**Computed surface energy and mean nearest-neighbour distance across films with (10-10) faces**

Calculations with MACE-MPA-0+D3(BJ), carried out in MACE, give the surface energy and mean nearest-neighbour distance of the 19 films with (10-10) faces listed below.

```json
[
  {"crystal": "LaCuO2(10-10)", "crystal structure": "R-3m", "film": "7.8 Å", "surface energy (J/m²)": 1.67, "mean nearest-neighbour distance (Å)": 1.9000},
  {"crystal": "Si3Ge6SnPb2(10-10)", "crystal structure": "P31m", "film": "12.4 Å", "surface energy (J/m²)": 0.69, "mean nearest-neighbour distance (Å)": 2.4922},
  {"crystal": "GeS2(10-10)", "crystal structure": "P3_221", "film": "11.5 Å", "surface energy (J/m²)": 0.21, "mean nearest-neighbour distance (Å)": 2.2284},
  {"crystal": "GaSiO3(10-10)", "crystal structure": "P-31m", "film": "8.1 Å", "surface energy (J/m²)": 1.29, "mean nearest-neighbour distance (Å)": 1.7486},
  {"crystal": "RhAgO2(10-10)", "crystal structure": "P6_3/mmc", "film": "5.3 Å", "surface energy (J/m²)": 1.12, "mean nearest-neighbour distance (Å)": 2.0227},
  {"crystal": "Mg5ZnO6(10-10)", "crystal structure": "P31m", "film": "5.0 Å", "surface energy (J/m²)": 1.70, "mean nearest-neighbour distance (Å)": 1.9382},
  {"crystal": "AlInCu2O4(10-10)", "crystal structure": "P-3m1", "film": "10.6 Å", "surface energy (J/m²)": 0.77, "mean nearest-neighbour distance (Å)": 1.8953},
  {"crystal": "In6SbAs2P3(10-10)", "crystal structure": "P31m", "film": "6.4 Å", "surface energy (J/m²)": 0.64, "mean nearest-neighbour distance (Å)": 2.5678},
  {"crystal": "AlN(10-10)", "crystal structure": "wurtzite", "film": "13.5 Å", "surface energy (J/m²)": 2.49, "mean nearest-neighbour distance (Å)": 1.8565},
  {"crystal": "ZnTe(10-10)", "crystal structure": "wurtzite", "film": "14.8 Å", "surface energy (J/m²)": 0.37, "mean nearest-neighbour distance (Å)": 2.6181},
  {"crystal": "SiO2(10-10)", "crystal structure": "P3_121", "film": "5.7 Å", "surface energy (J/m²)": 2.02, "mean nearest-neighbour distance (Å)": 1.5914},
  {"crystal": "GaInO3(10-10)", "crystal structure": "P6_3/mmc", "film": "11.5 Å", "surface energy (J/m²)": 1.19, "mean nearest-neighbour distance (Å)": 1.9860},
  {"crystal": "AlInO3(10-10)", "crystal structure": "P6_3/mmc", "film": "5.6 Å", "surface energy (J/m²)": 1.08, "mean nearest-neighbour distance (Å)": 1.9034},
  {"crystal": "CdTe(10-10)", "crystal structure": "wurtzite", "film": "16.2 Å", "surface energy (J/m²)": 0.30, "mean nearest-neighbour distance (Å)": 2.8079},
  {"crystal": "MgZnCdTe3(10-10)", "crystal structure": "P6_3mc", "film": "7.7 Å", "surface energy (J/m²)": 0.34, "mean nearest-neighbour distance (Å)": 2.7052},
  {"crystal": "Sn3N4(10-10)", "crystal structure": "P6_3/m", "film": "7.6 Å", "surface energy (J/m²)": 1.33, "mean nearest-neighbour distance (Å)": 2.0301},
  {"crystal": "MgZnO2(10-10)", "crystal structure": "R-3m", "film": "3.5 Å", "surface energy (J/m²)": 1.81, "mean nearest-neighbour distance (Å)": 1.9984},
  {"crystal": "ScAl2Ga3N6(10-10)", "crystal structure": "P31m", "film": "4.8 Å", "surface energy (J/m²)": 2.23, "mean nearest-neighbour distance (Å)": 1.8616},
  {"crystal": "Al3In3Sb2AsP3(10-10)", "crystal structure": "P31m", "film": "6.3 Å", "surface energy (J/m²)": 0.54, "mean nearest-neighbour distance (Å)": 2.4644}
]
```

In most cases, a crystal with a larger mean nearest-neighbour distance has a lower surface energy. Sn3N4(10-10) and AlInCu2O4(10-10) run against this tendency: the mean nearest-neighbour distance of Sn3N4(10-10) is larger (2.0301 Å against 1.8953 Å), yet its surface energy is higher (1.33 J/m² against 0.77 J/m²). Averaged over the 3 crystals that contain nitrogen, the surface energy is 2.02 J/m². For the remaining crystals the mean is 0.98 J/m².